We used MACE with MACE-MPA-0 to calculate the defect formation energy and maximum shift of a host atom of 8 point defects in crystals that contain calcium, and the table summarizes what came out.

| crystal | crystal structure | defect | defect formation energy (eV) | max. shift of a host atom (Å) |
|---|---|---|---|---|
| CaCO3 | R-3c | Ca vacancy, cell of 39 atoms | 8.81 | 0.158 |
| Ca3PI3 | I4_132 | P vacancy, cell of 27 atoms | 3.97 | 0.084 |
| CaLiSb | P4/nmm | Ca interstitial, +1% biaxial strain in the (001) plane, cell of 25 atoms | 2.28 | 3.245 |
| SrCaCu10 | P6/mmm | Ca-on-Cu antisite (site 1 of 3), cell of 36 atoms | 1.43 | 0.186 |
| CaBr2 | P4_2/mnm | Ca vacancy, cell of 23 atoms | 1.00 | 0.114 |
| CaHg | Cmmm | Ca vacancy, +1% biaxial strain in the (110) plane, cell of 31 atoms | 0.62 | 0.080 |
| CaH2 | Pnma | He interstitial, cell of 25 atoms | 0.31 | 0.045 |
| CaTeO4 | I4_1/a | Ca interstitial, cell of 25 atoms | -2.82 | 1.117 |

Within this table, the defect formation energy and the maximum shift of a host atom show no clear relation to each other. Across the table, the defect formation energy ranges from -2.82 eV for the Ca interstitial in CaTeO4 to 8.81 eV for the Ca vacancy in CaCO3. The defect energies refer to neutral defects, with atoms exchanged with the pure elements.